Calculations with VASP at the HSE06 level supply the minimum direct gaps of the 8 crystals of space group P4/nmm assembled in the table. The crystal structures used here had previously been relaxed with r2SCAN. Unlike the other entries, the mean atomic mass is taken from the formula rather than from the calculations.

\begin{tabular}{lrr}
\hline
crystal & mean atomic mass (u) & minimum direct gap (eV) \\
\hline
LaCuSeO & 74.36 & 2.769 \\
SrCuTeF & 74.44 & 2.570 \\
BaCdPF & 74.93 & 1.909 \\
RbMgSb & 77.18 & 1.691 \\
WO3 & 57.96 & 1.541 \\
LaBiTe2O & 123.82 & 1.082 \\
NaCdSb & 85.72 & 0.829 \\
La2AsN & 91.69 & 0.345 \\
\hline
\end{tabular}

- In most of these crystals a larger minimum direct gap is matched by a lower mean atomic mass, although this holds as a tendency rather than a rule.
- One pair that goes against it is SrCuTeF and WO3. Although SrCuTeF has the larger minimum direct gap, 2.570 eV compared with 1.541 eV, its mean atomic mass of 74.44 u is higher than the 57.96 u of WO3.
- Of the crystals in the table, LaCuSeO has the largest minimum direct gap, at 2.769 eV, while La2AsN has the smallest, at 0.345 eV.